## Crystals that contain lead: density, volume per atom and formation energy

We calculated the density, volume per atom and formation energy for 15 crystals that contain lead, using LDA in SIESTA 5.4.2, and collected the results in the table that follows. The mean atomic mass column is different from the others, since it comes straight from the formula rather than from any calculation.

```
crystal     structure  density (g/cm³)  volume per atom (Å³)  formation energy (eV/atom)  mean atomic mass (u)
MoPb2          P6_222            13.21                21.381                       0.687                   170
Rh3Pb2S2         R-3m            10.18                18.336                      -0.467                   112
SrHf2PbO6    P4_2/mcm             9.36                13.263                      -3.439                    75
ZrTiPb2O6      P4/mmm             8.42                12.809                      -2.855                    65
Pb2SeS            P-1             8.16                26.745                      -0.670                   131
SnPb4Se5       I4/mmm             8.01                27.818                      -0.567                   134
Ge2PbC3          P3m1             7.59                14.161                       0.976                    65
CdPbS2           Pmmn             7.14                22.303                      -0.672                    96
Al2Pb       CdI2 type             6.67                21.666                       0.243                    87
Ge2Sn5Pb3         R3m             6.67                33.867                       0.189                   136
CaZr2PbO6       I-42m             6.65                13.130                      -3.320                    53
MgPb2S3         P-3m1             6.52                22.689                      -0.958                    89
Mg2Pb       CdI2 type             5.81                24.371                      -0.043                    85
Si4Ge4PbC         R3m             5.11                20.210                       0.408                    62
Si7Ge3PbC5         Pm             4.95                14.292                       0.261                    43
```

Of all the crystals here, the volume per atom is largest for Ge2Sn5Pb3 (33.867 Å³) and smallest for ZrTiPb2O6 (12.809 Å³). The mean atomic mass and the volume per atom go the same way on the whole, in that the higher the one, the larger the other, as a rule rather than without fail. Compare MoPb2 with Mg2Pb. The mean atomic mass is higher for MoPb2 (170 u against 85 u), but the volume per atom of MoPb2 is smaller (21.381 Å³ against 24.371 Å³). Of the crystals here, 3 contain oxygen. Their mean volume per atom is 13.067 Å³, against 22.320 Å³ for the others.

LDA usually gives volumes slightly smaller than measured, and so densities that are slightly too high.